Scope: 17 crystals of three elements. Quantities: net spin moments per atom. Method: PBE, run in GPAW. The column for mean atomic mass follows directly from each formula and involves no calculation of the crystal.

```
crystal    structure  net moment per atom (μB)  mean atomic mass (u)
Rb2MoCl6       Fm-3m                      0.22                 53.29
CoRh2O4       spinel                      0.43                 46.96
Mn2AuGe       P4/mmm                      0.00                 94.87
Mg2Co2N       P4/mmm                      0.32                 36.10
Mn2CoNi         Pmmm                      0.04                 56.88
Co2Cu2N       P4/mmm                      0.58                 51.79
FeGeH2          Cmmm                      0.00                 32.62
Ti3WO8          C222                      0.12                 37.95
VCrO4        P-42_1m                      0.50                 27.82
TiCo3O6           R3                      0.30                 32.07
MnGeO3           R-3                      0.00                 35.11
MnCoO3           R-3                      1.20                 32.37
MnNiP           Pnma                      0.72                 48.20
VMnO3            R-3                      0.80                 30.78
CoAuPb4         I422                      0.23                180.78
Mn4ZnO8         C2/m                      0.15                 31.78
Co3Ni4Cu3       P4mm                      0.67                 60.22
```

Mean net spin moment per atom: 0.00 μB for the 3 crystals that contain germanium, 0.45 μB for the rest. The data give no clear link between the net spin moment per atom and the mean atomic mass.